For 9 crystals of space group Pa-3, the lattice parameter a and formation energy given here were calculated with PBE+D3(BJ), using the unnamed plane-wave code. The mean atomic mass is not a result of the calculations but follows directly from the formula.

```
crystal  mean atomic mass (u)  a (Å)  formation energy (eV/atom)
NbTe2                   116.0   6.80                       -0.04
PtSe2                   117.7   6.16                       -0.22
TaSe2                   113.0   6.33                       -0.35
FeSe2                    71.3   5.71                       -0.43
RuSe2                    86.3   5.94                       -0.48
ZrTe2                   115.5   7.07                       -0.59
TaS2                     81.7   6.02                       -0.77
LaTe2                   131.4   7.69                       -1.01
HfSe2                   112.1   6.54                       -1.04
```

In general, the lattice parameter a tends to be larger where the mean atomic mass is higher, though not in every case. For PtSe2 (mean atomic mass 117.7 u, lattice parameter a 6.16 Å) and ZrTe2 (mean atomic mass 115.5 u, lattice parameter a 7.07 Å), the tendency fails: the higher mean atomic mass belongs to PtSe2, yet its lattice parameter a is smaller.